In this experiment 8 crystals with the antifluorite structure were calculated with optB88-vdW in VASP, and their density of states near the Fermi level, density and lattice parameter a are set out below.

\begin{tabular}{lrrr}
\hline
crystal & DOS within 0.2 eV of the Fermi level (states/eV per atom) & density (g/cm³) & a (Å) \\
\hline
Al2Co & 0.6 & 4.17 & 5.644 \\
Mg2Pt & 0.3 & 6.63 & 6.249 \\
Cu2O & 1.4 & 6.94 & 5.155 \\
Al2Au & 0.3 & 7.51 & 6.055 \\
Al2Pt & 0.4 & 7.89 & 5.941 \\
Ga2Au & 0.3 & 9.31 & 6.215 \\
Ga2Pt & 0.5 & 10.21 & 6.015 \\
In2Pt & 0.4 & 10.40 & 6.473 \\
\hline
\end{tabular}

Sorting the table by density of states near the Fermi level shows the lattice parameter a decreasing for the most part. An exception is In2Pt: its density of states near the Fermi level is higher than that of Al2Au (0.4 states/eV per atom against 0.3 states/eV per atom), yet its lattice parameter a is larger (6.473 Å against 6.055 Å). Substituting one element down its group changes the density of states near the Fermi level irregularly: Al2Pt 0.4 states/eV per atom, Ga2Pt 0.5 states/eV per atom, In2Pt 0.4 states/eV per atom.